The table below lists the minimum direct gap, bulk modulus and lattice parameter a of 8 crystals of space group I-4 that contain tellurium, all calculated with PBEsol in GPAW 26.7.0.

```
crystal,minimum direct gap (eV),bulk modulus (GPa),a (Å)
LiZnPTe4,1.1,19.7,6.51
Li2AlInTe4,1.9,28.1,6.39
AlGaCdTe4,1.5,30.3,6.10
Al2HgTe4,1.2,30.6,6.12
AlInAg2Te4,0.6,47.8,6.34
Al2CuAgTe4,1.1,54.2,6.12
AlInCu2Te4,0.6,54.6,6.08
Ba2WTeO8,3.2,62.3,5.64
```

As a general tendency, where the lattice parameter a is larger, the bulk modulus is lower. Compare AlInAg2Te4 with AlGaCdTe4: AlInAg2Te4 has the larger lattice parameter a, 6.34 Å as against 6.10 Å, and yet its bulk modulus (47.8 GPa) is higher than that of AlGaCdTe4 (30.3 GPa). Of all the crystals listed, Ba2WTeO8 has the highest bulk modulus (62.3 GPa) and LiZnPTe4 the lowest (19.7 GPa).